Crystals of space group P3m1, calculated elastic constant C13 and elastic constant C11

This section collects elastic constant C13 and elastic constant C11 for 15 crystals of space group P3m1. All values are my own rev-vdW-DF2 results from CP2K 2026.2.

```
crystal   C13 (GPa)  C11 (GPa)
NbMoSe3S         12      165.5
MoSeS            31      159.7
TaPtSnS6         20      159.2
InBSbN           29      155.3
PtSnS4           19      153.3
Zr2Se3S          10      120.5
HfTeSe           11       98.3
TaAsF            19       77.7
CdHgS2           40       74.3
Ag2PbPI          28       63.6
ZnCd3Te4         26       57.6
K2Sn2SbP         15       49.2
MoSnTe4          23       43.4
K2Pb2SbP         14       41.6
Ag2PbBiI         23       38.6
```

Of all entries, CdHgS2 shows the highest elastic constant C13 (40 GPa) and Zr2Se3S the lowest (10 GPa). In this set, knowing the elastic constant C11 of a crystal tells little about its elastic constant C13.